**Calculated degree of spin polarisation near the Fermi level and maximum atomic spin moment of crystals of space group P4/mmm that contain molybdenum**

Here are the degree of spin polarisation near the Fermi level and maximum atomic spin moment of 6 crystals of space group P4/mmm that contain molybdenum, as obtained from PBE calculations with FLEUR. The mean atomic mass is not a calculated result. It follows directly from the chemical formula.

\begin{tabular}{lrrr}
\hline
crystal & mean atomic mass (u) & degree of spin polarisation (\%) & max. spin moment of an atom (μB) \\
\hline
TiMo & 72 & 5 & 0.2 \\
TaCo6Mo & 79 & 10 & 0.3 \\
Co6WMo & 79 & 10 & 0.3 \\
NiMo & 77 & 13 & 0.2 \\
FeMo & 76 & 15 & 2.6 \\
CoMo & 77 & 34 & 1.8 \\
\hline
\end{tabular}

There is a tendency for the degree of spin polarisation near the Fermi level to be higher where the maximum atomic spin moment is larger. The trend breaks for TaCo6Mo and NiMo. Although TaCo6Mo has the larger maximum atomic spin moment of the two (0.3 μB and 0.2 μB), its degree of spin polarisation near the Fermi level is lower, at 10 % against 13 %.